The table below lists the maximum gap near the Fermi level, distance to the site's neighbours and change in volume per atom of 16 point defects in crystals that contain oxygen, calculated with PBE in Quantum ESPRESSO 7.5.

| crystal | crystal structure | defect | max. gap near the Fermi level (eV) | mean distance to neighbours (Å) | change in volume (%) |
|---|---|---|---|---|---|
| In2O3 | R-3c | 25% Ga | 1.22 | 2.054 | -6.4 |
| La5YO9 | P3m1 | 20% Zr | 2.72 | 2.352 | -5.2 |
| SiGe3O8 | P2/m | 16.7% Al | 2.41 | 1.903 | -0.4 |
| Zn2Al3GaO8 | R-3m | Mg-doped, cell of 28 atoms | 3.60 | 1.973 | -0.1 |
| MgZnO2 | P3m1 | 12.5% N | 0.65 | 2.027 | 0.1 |
| InCuO2 | P6_3/mmc | Cd-doped, cell of 32 atoms | 0.40 | 2.314 | 0.8 |
| GeSnO4 | P2_1/c | 16.7% In | 0.93 | 2.144 | 0.8 |
| HfTiO4 | Pmma | 6.25% N | 0.55 | 2.145 | 1.0 |
| Cs2BiSbO4 | C2 | 12.5% N | 1.68 | 2.015 | 1.8 |
| AlInCu2O4 | P-3m1 | Zn-doped, cell of 32 atoms | 0.62 | 2.166 | 2.2 |
| TiGeO4 | Cmmm | Sc-doped, cell of 24 atoms | 1.62 | 2.076 | 2.2 |
| NaAlO2 | R-3m | Si-doped, +1.2% biaxial strain in the (0001) plane, cell of 28 atoms | 4.06 | 1.874 | 2.5 |
| GaInO3 | R-3 | Sn-doped, cell of 40 atoms | 1.27 | 2.106 | 2.7 |
| Si3GeO8 | Immm | Sb-doped, cell of 48 atoms | 2.27 | 2.051 | 3.1 |
| SrTiO3 | cubic perovskite | 25% Bi | 0.52 | 2.147 | 8.7 |
| MgO2 | Pa-3 | 12.5% Cl | 2.33 | 2.209 | 13.8 |

The change in volume per atom ranges from -6.4 % for In2O3 with 25% Ga to 13.8 % for MgO2 with 12.5% Cl. Within this table, the distance to the site's neighbours and the change in volume per atom show no clear relation to each other. In distance to the site's neighbours, In2O3 with 25% Ga and Sb-doped Si3GeO8 are almost equal, at 2.054 Å and 2.051 Å. In change in volume per atom, by contrast, they differ distinctly, at -6.4 % and 3.1 %.